Point defects in crystals that contain palladium: distance to the site's neighbours and change in volume per atom

Here is what I got for 12 point defects in crystals that contain palladium. The table lists their distance to the site's neighbours and change in volume per atom, all calculated with PBEsol in VASP.

```
crystal	crystal structure	defect	mean distance to neighbours (Å)	change in volume (%)
K2PdCl4	P4/mmm	Ba-doped, +0.75% biaxial strain in the (001) plane, cell of 28 atoms	3.133	-0.6
AuPd	R-3m	In-doped, +0.8% biaxial strain in the (0001) plane, cell of 32 atoms	2.843	0.5
CdPd5As	P4/mmm	10% Zn	2.804	-0.2
BaPd2As2	P4/mmm	8.33% Sb	2.729	1.1
HfAlPd	half-Heusler	12.5% Ag	2.693	0.5
EuPd2	cubic Laves	25% Ni	2.624	-4.7
PdSb2	Pa-3	6.25% Ge	2.623	-1.2
FeCo3Pd2	P3m1	25% Cu	2.619	-0.1
GaCdPd10As2	Pmmm	10% Ag	2.618	1.2
NiPd	R-3m	Co-doped, cell of 32 atoms	2.610	0.0
TiNbPd2Si2	Pmn2_1	12.5% As	2.601	0.7
PdSe2	Pa-3	As-doped, cell of 24 atoms	2.508	-0.4
```

Ba-doped K2PdCl4 has the largest distance to the site's neighbours in the table at 3.133 Å, and As-doped PdSe2 has the smallest distance to the site's neighbours at 2.508 Å. As far as I can tell, the distance to the site's neighbours doesn't follow the change in volume per atom here, in either direction.